**Computed values of density and volume per atom for crystals of space group I4/mmm**

VASP 6.6.1 calculations with PBEsol provided the density and volume per atom of the 8 crystals of space group I4/mmm in the table. The mean atomic mass is not a result of the calculations. It follows from the chemical formula.

| crystal | mean atomic mass (u) | density (g/cm³) | volume per atom (Å³) |
|---|---|---|---|
| CsTi2P2 | 58.12 | 3.79 | 25.5 |
| ScMn4Al8 | 36.97 | 4.41 | 13.9 |
| ScAl2InAs4 | 64.18 | 5.31 | 20.1 |
| Al2NiRu | 53.43 | 7.12 | 12.5 |
| LaIn | 126.86 | 7.28 | 28.9 |
| La2PdO4 | 64.03 | 7.36 | 14.5 |
| In4Ag3 | 111.84 | 8.70 | 21.3 |
| Cu2Ag3Pt2 | 120.12 | 13.67 | 14.6 |

In general, the volume per atom is larger where the mean atomic mass is higher. Cu2Ag3Pt2 departs from this tendency: its mean atomic mass is higher than that of CsTi2P2 (120.12 u against 58.12 u), yet its volume per atom is smaller (14.6 Å³ against 25.5 Å³). The mean volume per atom is 23.4 Å³ for the 3 crystals that contain indium and 16.2 Å³ for the rest. The volume per atom ranges from 12.5 Å³ for Al2NiRu to 28.9 Å³ for LaIn.